**Results for point defects in crystals that contain selenium: maximum shift of a host atom and outward shift of the neighbours**

Here you will find 17 point defects in crystals that contain selenium together with their maximum shift of a host atom and outward shift of the neighbours. Every value comes from a PET-OMat-S calculation run in UPET 0.3.1.

| crystal | crystal structure | defect | max. shift of a host atom (Å) | mean outward shift of neighbours (Å) |
|---|---|---|---|---|
| Zn3Cd3SeS5 | P3m1 | Zn vacancy (next to 3 S and 1 Se), cell of 35 atoms | 0.17 | 0.07 |
| NbCu3Se2S2 | Cmm2 | Cu vacancy (site 2 of 2), cell of 31 atoms | 0.08 | 0.03 |
| Na3CaYSe4 | P-43m | Y vacancy, cell of 35 atoms | 0.61 | 0.61 |
| Cs2Ni3Se4 | Fmmm | Ni-on-Se antisite, cell of 36 atoms | 0.10 | 0.08 |
| MgCdSeS | P3m1 | Mg-on-Cd antisite, cell of 36 atoms | 0.08 | -0.08 |
| PtSnTeSe2S | – | Te vacancy, sheet, cell of 35 atoms | 0.26 | 0.12 |
| PtTeSe | P3m1 | Se-on-Pt antisite, cell of 27 atoms | 0.22 | 0.17 |
| In2Cu2SeS3 | C2 | Se-on-S antisite (site 2 of 2), cell of 32 atoms | 0.18 | 0.11 |
| GeSn2Se6 | – | Sn vacancy, sheet, cell of 26 atoms | 1.04 | 0.26 |
| Zn4CdTe4Se | R3m | Zn vacancy (site 1 of 4), cell of 29 atoms | 0.14 | -0.10 |
| Zn2Cd2SeS3 | R3m | Cd vacancy (site 1 of 2), cell of 31 atoms | 0.10 | -0.06 |
| ScSbTe2Se | R3m | Te vacancy (next to 3 Sc), −1% biaxial strain in the (0001) plane, cell of 34 atoms | 0.29 | 0.29 |
| ZnCdTeSe | P3m1 | Cd-on-Te antisite, cell of 36 atoms | 0.17 | 0.13 |
| Cd2SeS | P-4m2 | S-on-Se antisite, +3% biaxial strain in the (001) plane, cell of 32 atoms | 0.09 | -0.09 |
| HfSn2Se2S4 | – | Se-on-S antisite (site 3 of 4), sheet, cell of 27 atoms | 0.10 | 0.01 |
| SnPb6Se6S | R3m | Se vacancy (site 2 of 6), cell of 41 atoms | 0.11 | 0.10 |
| CaFeSeO | Pnma | Fe vacancy, cell of 31 atoms | 0.48 | 0.26 |

If you split the table, the 9 crystals that contain sulfur come to a mean maximum shift of a host atom of 0.13 Å, compared with 0.38 Å for the rest. Looking at maximum shift of a host atom and outward shift of the neighbours side by side, most crystals with a larger maximum shift of a host atom also show a larger outward shift of the neighbours. An example that goes the other way: the maximum shift of a host atom of the Zn vacancy in Zn4CdTe4Se (0.14 Å) is larger than that of the Cu vacancy in NbCu3Se2S2 (0.08 Å), and still the Zn vacancy in Zn4CdTe4Se has a smaller outward shift of the neighbours, -0.10 Å compared with 0.03 Å.